**Calculated change in volume per atom and density of states near the Fermi level of point defects in crystals that contain gold**

For 15 point defects in crystals that contain gold we ran PBEsol calculations in VASP. The table shows the resulting change in volume per atom and density of states near the Fermi level.

| crystal | crystal structure | defect | change in volume (%) | DOS within 0.4 eV of the Fermi level (states/eV per atom) |
|---|---|---|---|---|
| LaAu | Cmcm | 25% Y, −0.5% biaxial strain in the (001) plane | −2.484 | 0.8 |
| AuSn | NiAs type | 12.5% Al | −2.457 | 0.3 |
| ZnAu2SnTe4 | I-42m | Al-doped, cell of 32 atoms | −1.635 | 0.3 |
| SrAuSi3 | I4mm | Pd-doped, cell of 25 atoms | −0.819 | 0.3 |
| Al2Au | antifluorite | Pd-doped, cell of 24 atoms | −0.657 | 0.3 |
| InAuTe2 | P3m1 | Zr-doped, cell of 36 atoms | −0.244 | 0.3 |
| ZnAuP3 | C2/m | 16.7% Al | −0.236 | 0.3 |
| Au3Pt4 | R-3m | 6.25% Pd | −0.139 | 1.0 |
| CuAuSn2 | R3 | Ag-doped, cell of 24 atoms | −0.056 | 0.3 |
| LaAuSn | P6_3mc | 8.33% Li, +1.2% biaxial strain in the (0001) plane | −0.015 | 0.2 |
| Cu2AuSn | Amm2 | 6.25% Li | 0.007 | 0.3 |
| InAg3Au | R3m | 14.3% Hg, +1.5% biaxial strain in the (0001) plane | 0.132 | 0.3 |
| Zr3Au | Pm-3n | Ag-doped, cell of 32 atoms | 0.229 | 1.0 |
| ZrAu2 | I4/mmm | Cd-doped, cell of 27 atoms | 0.642 | 0.6 |
| La2Al6AgAu | P4mm | In-doped, cell of 30 atoms | 1.136 | 0.3 |

Knowing the change in volume per atom of one of these crystals tells you little about its density of states near the Fermi level. Compare LaAu with 25% Y and AuSn with 12.5% Al. Their change in volume per atom is close (−2.484 % versus −2.457 %), while their density of states near the Fermi level is not (0.8 states/eV per atom versus 0.3 states/eV per atom).